Below, the band gaps are listed for 13 crystals that contain gallium. These values were obtained from calculations with PBE+D3(BJ) in Quantum ESPRESSO. The crystal structures had been relaxed with PBEsol before these calculations were made. The column with the mean atomic mass is given by the formula alone and is not a calculated result. Whether all of these crystals can actually be made is not shown by such calculations, and some exist only on paper.

```
crystal            mean atomic mass (u)  band gap (eV)
AlGaIn2As4 (R3m)                   78.3            0.0
AlGaO3 (C2/m)                      28.9            3.4
AlGa2N3 (P6_3mc)                   34.7            2.5
Ga2CdO4 (spinel)                   45.1            1.8
Ga2InN3 (P3m1)                     49.4            0.5
Ga3InSbAs2P (Pm)                   78.3            0.0
Ga2InAsN2 (P3m1)                   59.5            0.0
Ga2InP3 (P3m1)                     57.9            1.0
Ga3In2N5 (C2)                      50.9            0.7
Al3Ga2InP6 (Cm)                    43.4            1.5
AlGa2In3N6 (P3m1)                  49.6            0.3
MgGa2SnN4 (Pm)                     42.3            1.0
Ga2InAs3 (P3m1)                    79.8            0.0
```

- When one element is exchanged for heavier members of the same group, as in Ga2InN3 0.5 eV, Ga2InP3 1.0 eV, Ga2InAs3 0.0 eV, the band gap does not rise or fall throughout.
- The mean atomic mass and the band gap broadly run in opposite directions: the crystals with a higher mean atomic mass mostly have a smaller band gap.
- This does not hold for Ga2InP3 and Ga2InN3. The mean atomic mass of Ga2InP3 is higher (57.9 u against 49.4 u), but its band gap is larger, at 1.0 eV against 0.5 eV.
- A further exception is found for Ga2CdO4 and MgGa2SnN4: Ga2CdO4 has the higher mean atomic mass (45.1 u against 42.3 u), yet its band gap is larger than that of MgGa2SnN4 (1.8 eV against 1.0 eV).
- For the 9 crystals that contain indium, the mean band gap is 0.4 eV. For the remaining ones, it is 2.2 eV.